For this exercise we take 13 crystals that contain zinc and tabulate their volume per atom and formation energy. Every value was calculated with PBEsol, using VASP.

```
crystal	structure	volume per atom (Å³)	formation energy (eV/atom)
MgZnAlGa3O8	R3m	10.20	-2.277
TiZn2GeO6	R3	9.88	-2.047
CaZnSbF	P4/nmm	19.47	-1.722
Li2ZnSnS4	I-42m	20.76	-0.899
MgZn2Se2S	Imm2	22.46	-0.891
CsZnPS4	I-4	29.09	-0.615
Mg2ZnCd3Te6	P31m	32.87	-0.521
ZnSnTeSe	Pm	28.10	-0.299
Zn2Si2SbAsP2	P1	21.26	-0.155
Ta3ZnGa	Cmmm	16.10	-0.136
ZnB12C2	R-3m	7.68	0.035
Zn3Co3As2	Pmm2	13.53	0.055
Zn3Tl	Immm	18.52	0.232
```

At one end of the range of volumes per atom stands Mg2ZnCd3Te6, with 32.87 Å³. At the other end is ZnB12C2, with 7.68 Å³. In this table there is no clear relation between the formation energy and the volume per atom. Whether all of these crystals can actually be made is not something these calculations reveal, and some have so far existed only on paper.